For 13 crystals of three elements, Debye temperature, formation energy, mean nearest-neighbour distance and density were computed with UPET at the PET-OMAD-S level and are collected below.

| crystal | elastic Debye temperature (K) | formation energy (eV/atom) | mean nearest-neighbour distance (Å) | density (g/cm³) |
|---|---|---|---|---|
| K2IBr (P4/mmm) | 143.32 | -1.6972 | 3.40 | 3.01 |
| Sn2SbCl (P-6m2) | 147.73 | -0.3028 | 3.07 | 5.57 |
| Sc4Te3Se3 (C2) | 197.91 | -1.3136 | 2.72 | 5.25 |
| Y2TlAg (Heusler) | 204.20 | -0.4208 | 3.17 | 8.28 |
| LiGaTe2 (R-3m) | 211.58 | -0.4693 | 2.85 | 5.79 |
| ZrSnS4 (Imma) | 298.20 | -0.9512 | 2.55 | 4.08 |
| TiTa2N (P4/nmm) | 323.37 | -0.9101 | 2.21 | 12.76 |
| LuRu2Si2 (I4/mmm) | 355.60 | -0.8509 | 2.50 | 9.08 |
| Al3As2P (I-4m2) | 398.57 | -0.4726 | 2.42 | 3.29 |
| Mg8SiGe3 (Pm-3m) | 427.53 | -0.2557 | 2.74 | 2.86 |
| Ti3W3Si4 (Amm2) | 475.80 | -0.6007 | 2.46 | 9.39 |
| VGaC2 (Cm) | 497.46 | 0.4127 | 1.90 | 5.07 |
| MgGeN2 (R3m) | 563.85 | -0.4914 | 1.88 | 4.33 |

- We find the lowest Debye temperature for K2IBr, 143.32 K, and the highest for MgGeN2, 563.85 K.
- The data show a tendency for mean nearest-neighbour distance to be smaller where Debye temperature is higher.
- Compared with TiTa2N, Mg8SiGe3 has a higher Debye temperature (427.53 K versus 323.37 K) and yet a larger mean nearest-neighbour distance (2.74 Å versus 2.21 Å).